Table of minimum direct gaps for crystals of space group Cm

The minimum direct gaps reported here for 7 crystals of space group Cm are calculated values. I obtained them with GLLB-SC, as implemented in GPAW 26.7.0, and list them in the table. Before these calculations, I had relaxed all structures with PBE+D3(BJ). Unlike the other columns, the mean atomic mass is not a result of the calculations but is fixed by the formula.

| crystal | minimum direct gap (eV) | mean atomic mass (u) |
|---|---|---|
| Mo3SeS5 | 1.772 | 58.57 |
| WMo4S10 | 1.673 | 59.22 |
| ZrHfSe2S2 | 1.216 | 81.96 |
| W2MoTeS5 | 1.933 | 83.50 |
| BiSbS3 | 1.485 | 85.38 |
| PtW2Se2S4 | 0.615 | 94.33 |
| Bi2Sb2Te3S3 | 0.452 | 114.05 |

Crystals with a higher mean atomic mass tend to have a smaller minimum direct gap, although the trend is not strict. This does not hold for W2MoTeS5 and WMo4S10. Although W2MoTeS5 has the higher mean atomic mass (83.50 u against 59.22 u), its minimum direct gap (1.933 eV) is larger than that of WMo4S10 (1.673 eV).

With mean atomic masses of 81.96 u and 83.50 u, ZrHfSe2S2 and W2MoTeS5 are almost alike in this respect. Their minimum direct gaps, however, are distinctly different: 1.216 eV and 1.933 eV. In this set, the minimum direct gap is largest for W2MoTeS5 and smallest for Bi2Sb2Te3S3, at 1.933 eV and 0.452 eV respectively. Of the crystals in the table, 3 contain molybdenum. Their minimum direct gap averages 1.793 eV, against 0.942 eV for all others.